Using the unnamed code and r2SCAN+rVV10, the change in volume per atom and gap between filled and empty levels were calculated for 10 manganese-doped crystals. The results are tabulated below.

<table>
<tr><th>crystal</th><th>crystal structure</th><th>defect</th><th>change in volume (%)</th><th>gap between filled and empty levels (eV)</th></tr>
<tr><td>Si3N4</td><td>P6_3/m</td><td>Mn-doped, cell of 42 atoms</td><td>1.020</td><td>0.455</td></tr>
<tr><td>Si2N2O</td><td>Cmc2_1</td><td>Mn-doped, cell of 40 atoms</td><td>0.790</td><td>0.961</td></tr>
<tr><td>ZnS</td><td>zinc blende</td><td>Mn-doped, cell of 32 atoms</td><td>0.672</td><td>2.435</td></tr>
<tr><td>ZnTe</td><td>zinc blende</td><td>Mn-doped, cell of 32 atoms</td><td>0.656</td><td>1.746</td></tr>
<tr><td>Cu2ZnSnS4</td><td>I-4</td><td>Mn-doped, cell of 32 atoms</td><td>0.578</td><td>0.434</td></tr>
<tr><td>B</td><td>R-3m</td><td>Mn-doped, cell of 48 atoms</td><td>0.352</td><td>0.580</td></tr>
<tr><td>AlFeO3</td><td>R32</td><td>Mn-doped, cell of 40 atoms</td><td>-0.114</td><td>0.440</td></tr>
<tr><td>ScVO4</td><td>I4_1/a</td><td>Mn-doped, cell of 24 atoms</td><td>-0.387</td><td>1.638</td></tr>
<tr><td>CrF2</td><td>P2_1/c</td><td>Mn-doped, −1.2% biaxial strain in the (100) plane, cell of 36 atoms</td><td>-0.555</td><td>1.315</td></tr>
<tr><td>CdTe</td><td>P3_121</td><td>Mn-doped, cell of 24 atoms</td><td>-0.849</td><td>0.601</td></tr>
</table>

The largest change in volume per atom in the table belongs to Mn-doped Si3N4 (1.020 %), and the smallest to Mn-doped CdTe (-0.849 %). No clear relation between the gap between filled and empty levels and the change in volume per atom is apparent in this table. For the 3 entries that contain zinc, the change in volume per atom averages 0.635 %. The corresponding mean for the other entries is 0.037 %.